Calculated volume per atom and band gap of crystals that contain strontium

We calculate the volume per atom and band gap of 19 crystals that contain strontium. We use HSE06 and run the calculations in VASP. The table below shows the results. The column of mean atomic mass needs no calculation. The formula determines it.

<table>
<tr><th>crystal</th><th>structure</th><th>volume per atom (Å³)</th><th>band gap (eV)</th><th>mean atomic mass (u)</th></tr>
<tr><td>Sr2SiO4</td><td>I4/mmm</td><td>11.990</td><td>5.83</td><td>38.2</td></tr>
<tr><td>Sr2ZrHfO6</td><td>I4/m</td><td>13.712</td><td>5.42</td><td>54.1</td></tr>
<tr><td>BaSrScNbO6</td><td>R3</td><td>13.508</td><td>4.45</td><td>45.9</td></tr>
<tr><td>SrO</td><td>CsCl type</td><td>15.008</td><td>4.28</td><td>51.8</td></tr>
<tr><td>BaSrScBiO6</td><td>R3</td><td>14.232</td><td>3.76</td><td>57.5</td></tr>
<tr><td>SrCaTi2O6</td><td>I-42m</td><td>11.497</td><td>3.66</td><td>31.9</td></tr>
<tr><td>SrCaTi2O6</td><td>P4/mmm</td><td>11.608</td><td>3.36</td><td>31.9</td></tr>
<tr><td>SrNbNO2</td><td>P4mm</td><td>14.004</td><td>3.14</td><td>45.3</td></tr>
<tr><td>Sr2AgAuO4</td><td>C2/m</td><td>15.730</td><td>2.73</td><td>68.0</td></tr>
<tr><td>Sr2VAlO6</td><td>Fm-3m</td><td>10.878</td><td>2.64</td><td>34.9</td></tr>
<tr><td>Sr2PbO4</td><td>I4/mmm</td><td>16.136</td><td>2.63</td><td>63.8</td></tr>
<tr><td>Sr2Cu2SeSF2</td><td>P4mm</td><td>17.767</td><td>2.60</td><td>56.4</td></tr>
<tr><td>Sr2CuAuO4</td><td>C2/m</td><td>15.170</td><td>2.58</td><td>62.5</td></tr>
<tr><td>SrCa2Te3</td><td>C2/m</td><td>34.162</td><td>2.38</td><td>91.8</td></tr>
<tr><td>SrCa2Te3</td><td>Immm</td><td>34.199</td><td>2.37</td><td>91.8</td></tr>
<tr><td>SrSe</td><td>CsCl type</td><td>27.451</td><td>2.18</td><td>83.3</td></tr>
<tr><td>SrBiO3</td><td>C2/m</td><td>15.540</td><td>1.22</td><td>68.9</td></tr>
<tr><td>SrCa2AsN</td><td>P4/mmm</td><td>23.115</td><td>1.05</td><td>51.3</td></tr>
<tr><td>SrPb2</td><td>CdI2 type</td><td>35.131</td><td>0.00</td><td>167.3</td></tr>
</table>

Crystals with a larger band gap mostly have a smaller volume per atom. An exception is SrO against Sr2VAlO6: SrO has the larger band gap of the two (4.28 eV against 2.64 eV), yet its volume per atom of 15.008 Å³ is larger than that of Sr2VAlO6 (10.878 Å³). SrPb2 shows the smallest band gap, 0.00 eV. Sr2SiO4 shows the largest, 5.83 eV.